The 6 tin vacancies considered here were each calculated with PBEsol, using CP2K, and their maximum shift of a host atom, outward shift of the neighbours and defect formation energy are collected in the table.

| crystal | crystal structure | defect | max. shift of a host atom (Å) | mean outward shift of neighbours (Å) | defect formation energy (eV) |
|---|---|---|---|---|---|
| Si3Ge5Sn2 | R3m | Sn vacancy (site 1 of 2), cell of 29 atoms | 2.159 | -0.69 | 0.7 |
| Mg2Sn | antifluorite | Sn vacancy, cell of 23 atoms | 0.095 | -0.09 | 1.4 |
| Si2Ge7Sn | R3m | Sn vacancy, cell of 39 atoms | 0.671 | -0.58 | 1.5 |
| Ge7Sn | P3m1 | Sn vacancy, +3% biaxial strain in the (0001) plane, cell of 31 atoms | 0.547 | -0.38 | 2.2 |
| Ti5Sn3 | P6_3/mcm | Sn vacancy, cell of 31 atoms | 0.492 | -0.07 | 3.4 |
| SnPbO3 | cubic perovskite | Sn vacancy, cell of 39 atoms | 0.445 | 0.05 | 8.9 |

Of all entries, the Sn vacancy in SnPbO3 has the highest defect formation energy and the Sn vacancy in Si3Ge5Sn2 the lowest defect formation energy, at 8.9 eV and 0.7 eV respectively. Crystals with a larger outward shift of the neighbours tend to have a higher defect formation energy as well, although the trend is not without exceptions.

The Sn vacancy in Mg2Sn and the Sn vacancy in Si2Ge7Sn go against this tendency. The Sn vacancy in Mg2Sn has the larger outward shift of the neighbours of the two (-0.09 Å against -0.58 Å). Yet its defect formation energy is lower: 1.4 eV against 1.5 eV. The mean defect formation energy is 1.5 eV for the 3 entries that contain germanium and 4.6 eV for all other entries. The defects are neutral, and their energies refer to atoms exchanged with the pure elements.